Calculated with PET-OMat-S in UPET 0.3.1, the surface energy and mean nearest-neighbour distance of 17 films that contain lithium are set out below.

| crystal | crystal structure | film | surface energy (J/m²) | mean nearest-neighbour distance (Å) |
|---|---|---|---|---|
| LiCuS(101) | P4_2/mmc | 12.7 Å | 0.25 | 2.325 |
| LiCu2F5(001) | Cmcm | 9.7 Å | 0.26 | 1.891 |
| Li2MgPb(0001) | P6_3/mmc | 8.6 Å | 0.27 | 2.868 |
| LiGe(001) | I4_1/amd | 22.9 Å | 0.40 | 2.709 |
| Li2AuP(0001) | P6_3/mmc | 3.9 Å | 0.40 | 2.501 |
| Li2AgP(0001) | P6_3/mmc | 11.4 Å | 0.44 | 2.517 |
| Li3N(10-10) | P6/mmm | 15.6 Å | 0.51 | 2.015 |
| Na2LiSn(10-10) | P6_3/mmc | 8.7 Å | 0.52 | 2.944 |
| LiZn(110) | CsCl type | 4.3 Å | 0.53 | 2.660 |
| Li2AgSn(110) | Heusler | 6.9 Å | 0.59 | 2.750 |
| LiAg(110) | CsCl type | 13.5 Å | 0.59 | 2.730 |
| LiMgAs(110) | half-Heusler | 8.8 Å | 0.63 | 2.626 |
| CaLiAs(10-10) | P-62m | 12.4 Å | 0.87 | 2.778 |
| LiTaO3(11-20) | R3c | 5.1 Å | 0.94 | 1.875 |
| LiAl2Ni(110) | Heusler | 6.2 Å | 1.22 | 2.514 |
| LiTiFePt(110) | F-43m | 6.2 Å | 1.60 | 2.536 |
| LiC6(10-10) | P6/mmm | 3.7 Å | 3.63 | 1.459 |

The values of surface energy span the interval between LiCuS(101), with 0.25 J/m², and LiC6(10-10), with 3.63 J/m². There is no evident connection here between surface energy and mean nearest-neighbour distance.